### Calculated formation energy, minimum optical phonon frequency, mean nearest-neighbour distance and maximum zone-centre phonon frequency without LO shift of crystals that contain magnesium

This table holds calculated formation energy, minimum optical phonon frequency, mean nearest-neighbour distance and maximum zone-centre phonon frequency without LO shift for 7 crystals that contain magnesium. The method is PET-OMat-S, and the program is UPET.

\begin{tabular}{lrrrrr}
\hline
crystal & structure & formation energy (eV/atom) & min. optical phonon at Γ (cm⁻¹) & mean nearest-neighbour distance (Å) & max. phonon at Γ, no LO shift (cm⁻¹) \\
\hline
Mg3Fe3As4 & P-43m & -0.1045 & 84.3 & 2.449 & 292.29 \\
MgSnAsP & I2\_12\_12\_1 & -0.3129 & 74.5 & 2.581 & 321.95 \\
Mg4SiSn3N8 & P3m1 & -0.4482 & 84.6 & 1.958 & 903.27 \\
MgCuSe2 & Pmn2\_1 & -0.6095 & 43.5 & 2.442 & 275.71 \\
MgCd2HgS4 & P3m1 & -0.7064 & 25.7 & 2.536 & 340.54 \\
Mg2HgSe3 & P-3m1 & -0.7828 & -53.2 & 2.794 & 281.96 \\
Mg2Cd3TeS4 & I-4m2 & -0.8916 & 29.8 & 2.551 & 350.85 \\
\hline
\end{tabular}

By and large, the crystals with the higher formation energy are also those with the higher minimum optical phonon frequency. Against this tendency, the formation energy of Mg3Fe3As4 exceeds that of Mg4SiSn3N8 (-0.1045 eV/atom against -0.4482 eV/atom), while its minimum optical phonon frequency is lower: 84.3 cm⁻¹ against 84.6 cm⁻¹. The formation energy is highest for Mg3Fe3As4, at -0.1045 eV/atom, and lowest for Mg2Cd3TeS4, at -0.8916 eV/atom.

In this table, a frequency below zero marks an imaginary mode and thus a structure that is not stable in this form.